## Log entry: mean nearest-neighbour distance and Debye temperature of crystals of space group Pmm2

Below are the mean nearest-neighbour distance and Debye temperature for 12 crystals of space group Pmm2. I computed every value with PET-MAD-S 1.6 in UPET.

| crystal | mean nearest-neighbour distance (Å) | elastic Debye temperature (K) |
|---|---|---|
| Ag6SnBi | 2.95 | 155.8 |
| GaIn3Sb3As | 2.71 | 217.0 |
| Al3GaBiSb3 | 2.68 | 244.8 |
| Al5GaSb5As | 2.61 | 281.4 |
| TaNb3As2P2 | 2.57 | 439.2 |
| Mg3CdSeS3 | 2.48 | 289.2 |
| ZnGeSbP | 2.44 | 284.5 |
| AlCuSeS | 2.31 | 337.1 |
| VWSiC | 2.23 | 498.6 |
| TaNbN2 | 2.22 | 639.1 |
| In4B4As3P5 | 2.20 | 400.2 |
| HfTi2MoN4 | 2.15 | 707.6 |

Of all rows, HfTi2MoN4 shows the highest Debye temperature, at 707.6 K. The lowest Debye temperature belongs to Ag6SnBi, at 155.8 K. On the whole the Debye temperature falls as the mean nearest-neighbour distance rises, with some exceptions. One exception is TaNb3As2P2: its mean nearest-neighbour distance is larger than that of ZnGeSbP (2.57 Å against 2.44 Å), yet its Debye temperature is higher (439.2 K against 284.5 K). For TaNbN2 and In4B4As3P5 the mean nearest-neighbour distance is almost the same (2.22 Å, 2.20 Å). The Debye temperature is not: 639.1 K for TaNbN2, 400.2 K for In4B4As3P5.